## Calculated work function and mean nearest-neighbour distance of films that contain tantalum

The table lists the work function and mean nearest-neighbour distance of 9 films that contain tantalum, calculated with PBE in the unnamed code.

```
crystal	crystal structure	film	work function (eV)	mean nearest-neighbour distance (Å)
TaNbN(100)	P4/nmm	4.7 Å	3.774	2.0781
Ti2Ta3Si10(0001)	–	11 Å, Ti at the surface	3.915	2.5827
TaNb2P3(11-20)	P-6m2	10.0 Å	4.050	2.5017
TaMoCN(11-20)	P3m1	4.4 Å	4.050	2.1021
Ta5Nb10P6N9(10-10)	–	7 Å, P at the surface	4.212	2.2651
Ta3CN2(010)	Amm2	4.6 Å	4.300	2.0263
Ta3SiGe5(001)	C2	20.3 Å	4.433	2.6136
TaWSi2GeC(100)	–	8 Å, C at the surface	4.508	2.2538
Ta2AsP(100)	Imm2	10.1 Å	4.687	2.5083
```

The extremes of mean nearest-neighbour distance are Ta3SiGe5(001) with 2.6136 Å and Ta3CN2(010) with 2.0263 Å. No consistent trend connects the work function with the mean nearest-neighbour distance in the table.